Here are 11 crystals of space group Cm with their volume per atom and longitudinal speed of sound. The values come from PBE calculations run in the unnamed plane-wave code. Expect the densities here to be slightly low, since PBE usually gives volumes slightly larger than measured.

| crystal | volume per atom (Å³) | longitudinal speed of sound (km/s) |
|---|---|---|
| Al3GaSbAs2P | 24.37 | 5.43 |
| Sc2Sn2Te5 | 32.21 | 3.38 |
| SiGe3 | 22.89 | 5.49 |
| K4Na2Al2AsP3 | 26.33 | 4.48 |
| In4Br3Cl | 33.72 | 1.99 |
| Al4SbAs2P | 24.32 | 5.73 |
| Al6Sb3AsP2 | 25.72 | 5.45 |
| ZnHg2Te2S | 30.72 | 3.05 |
| Al5GaSb2As4 | 25.56 | 5.14 |
| Al6As5P | 23.03 | 6.04 |
| NbVW2 | 15.90 | 5.00 |

- The volume per atom ranges from 15.90 Å³ for NbVW2 up to 33.72 Å³ for In4Br3Cl.
- Going up in longitudinal speed of sound, the volume per atom mostly goes down: a higher longitudinal speed of sound tends to come with a smaller volume per atom.
- Al4SbAs2P and NbVW2 go against it. The longitudinal speed of sound of Al4SbAs2P is higher than that of NbVW2 (5.73 km/s and 5.00 km/s), but the volume per atom of Al4SbAs2P is larger: 24.32 Å³ compared with 15.90 Å³.